The maximum gap near the Fermi level and substitution energy of silver-doped crystals

The 8 silver-doped crystals in the table below are compared by their maximum gap near the Fermi level and substitution energy, which were computed with SIESTA at the PBE level.

```
crystal     crystal structure                                                                 defect  max. gap near the Fermi level (eV)  substitution energy (eV)
HfZnCu2S4                 I-4                                             Ag-doped, cell of 32 atoms                                 1.4                      0.27
Ge3TeSeS                   Cm  Ag-doped, −1.5% biaxial strain in the (11-20) plane, cell of 24 atoms                                 0.5                      0.42
SrLi4S2Br2             P4/mmm                                             Ag-doped, cell of 36 atoms                                 2.6                      1.73
RbNaH2O2                   Pm                                             Ag-doped, cell of 36 atoms                                 2.4                      2.22
Li2PtH4                I4/mmm                                             Ag-doped, cell of 28 atoms                                 0.9                      3.09
Sr2TiSnO6                I4/m                                             Ag-doped, cell of 40 atoms                                 2.7                      7.75
SiO2                       C2                                             Ag-doped, cell of 24 atoms                                 4.2                     11.08
TiSi2O6                    C2                                             Ag-doped, cell of 36 atoms                                 2.7                     12.91
```

- At 12.91 eV, the substitution energy of Ag-doped TiSi2O6 is the highest in the table, whereas Ag-doped HfZnCu2S4 has the lowest substitution energy, with 0.27 eV.
- In most cases, the crystals with a higher substitution energy are also the ones whose maximum gap near the Fermi level is larger, so the two properties tend to rise together.
- When Ag-doped Li2PtH4 and Ag-doped SrLi4S2Br2 are compared, the tendency is reversed: Ag-doped Li2PtH4 has the higher substitution energy, 3.09 eV against 1.73 eV, yet its maximum gap near the Fermi level is smaller, 0.9 eV against 2.6 eV.
- If the table is split into the 4 crystals that contain oxygen and the others, the mean substitution energy is 8.49 eV for the first group and 1.38 eV for the second.

The defects are taken to be neutral, and their energies are given for atoms exchanged with the pure elements.